Ionisation energy, surface energy, mean nearest-neighbour distance and band gap for a set of films with (010) faces

Below, 10 films with (010) faces are listed together with their ionisation energy, surface energy, mean nearest-neighbour distance and band gap. All values were obtained from calculations with HSE06 in the unnamed plane-wave code.

```
crystal	crystal structure	film	ionisation energy (eV)	surface energy (J/m²)	mean nearest-neighbour distance (Å)	band gap (eV)
CaO2(010)	C2/c	8.9 Å	4.296	1.40	1.75	3.17
CdSiN2(010)	Pna2_1	16.7 Å	6.196	1.83	1.85	2.68
CuWO4(010)	P2/c	5.5 Å	8.256	0.26	1.85	2.76
Li2O(010)	Pnma	9.3 Å	4.678	0.84	1.88	3.77
TaGaO4(010)	P2/c	11.2 Å	8.635	1.36	1.89	4.88
SrZnO2(010)	Pnma	5.0 Å	4.829	1.46	2.00	2.50
SrS3(010)	Aea2	12.1 Å	5.477	0.26	2.30	2.25
ZnCd2Hg2S5(010)	Cm	6.1 Å	6.322	0.35	2.42	2.35
Mg6Se5S(010)	C2/m	17.2 Å	5.492	0.74	2.63	2.05
Mg2Cd3Te3Se2(010)	Cm	8.9 Å	6.143	0.30	2.64	2.65
```

With 4.88 eV, the band gap of TaGaO4(010) is the largest in the table. That of Mg6Se5S(010), 2.05 eV, is the smallest. A general tendency is observed for the mean nearest-neighbour distance to fall as the band gap rises. An exception is formed by Mg2Cd3Te3Se2(010) and SrS3(010): Mg2Cd3Te3Se2(010) has the larger band gap (2.65 eV against 2.25 eV), yet its mean nearest-neighbour distance is larger (2.64 Å against 2.30 Å). TaGaO4(010) and CdSiN2(010) constitute a further case that runs counter to the tendency. The band gap is larger for TaGaO4(010), at 4.88 eV versus 2.68 eV, whereas the mean nearest-neighbour distance is larger for TaGaO4(010) (1.89 Å) than for CdSiN2(010) (1.85 Å). The 5 crystals that contain oxygen have a mean band gap of 3.42 eV, against 2.40 eV for the remaining ones.